## Crystals that contain chromium: calculated maximum atomic spin moment and band gap

Listed are 11 crystals that contain chromium with their maximum atomic spin moment and band gap, as calculated by HSE06 in VASP 6.6.1. All calculations were performed on structures relaxed with PBE.

| crystal | structure | max. spin moment of an atom (μB) | band gap (eV) |
|---|---|---|---|
| CrSe | wurtzite | 3.945 | 0.00 |
| ZrHf2CrN4 | Pmm2 | 3.247 | 0.00 |
| ZrCrN2 | P-6m2 | 2.923 | 0.00 |
| CrSe | NiAs type | 3.943 | 0.00 |
| Cr2Te3 | R-3 | 3.479 | 0.00 |
| ZnCr2Se4 | spinel | 3.219 | 1.19 |
| NaCrSe2 | C2/m | 3.177 | 1.34 |
| Cr2BiSbO6 | R3 | 2.912 | 1.83 |
| CrRuO3 | R3c | 2.783 | 2.00 |
| VCrO4 | Imma | 2.891 | 2.98 |
| CrAlO3 | R3c | 2.939 | 4.60 |

A larger band gap mostly goes with a smaller maximum atomic spin moment. The tendency does not hold for ZnCr2Se4 compared with ZrCrN2. With band gap values of 1.19 eV and 0.00 eV, their maximum atomic spin moments are 3.219 μB and 2.923 μB, so the maximum atomic spin moment of ZnCr2Se4 is larger.